# Crystals of space group P-62m compared by formation energy and mean nearest-neighbour distance

For 10 crystals of space group P-62m, the table gives formation energy and mean nearest-neighbour distance. Everything in it was computed with PET-MAD-S 1.6 in UPET 0.3.1.

| crystal | formation energy (eV/atom) | mean nearest-neighbour distance (Å) |
|---|---|---|
| ScHf5 | -0.0140 | 3.140 |
| Ta3V7Ge6 | -0.3929 | 2.523 |
| Zr6VTe2 | -0.5282 | 2.860 |
| Ta3V7Si6 | -0.6180 | 2.487 |
| CaHgP | -0.6278 | 2.890 |
| Ca3Hg3AsP2 | -0.6607 | 2.919 |
| V3Ag2TeS6 | -0.8576 | 2.402 |
| ThGaRh | -0.9798 | 2.786 |
| HfMoP | -1.0395 | 2.572 |
| Rb5NaSe3 | -1.1161 | 3.154 |

I don't see any clear relation between the formation energy and the mean nearest-neighbour distance in this table.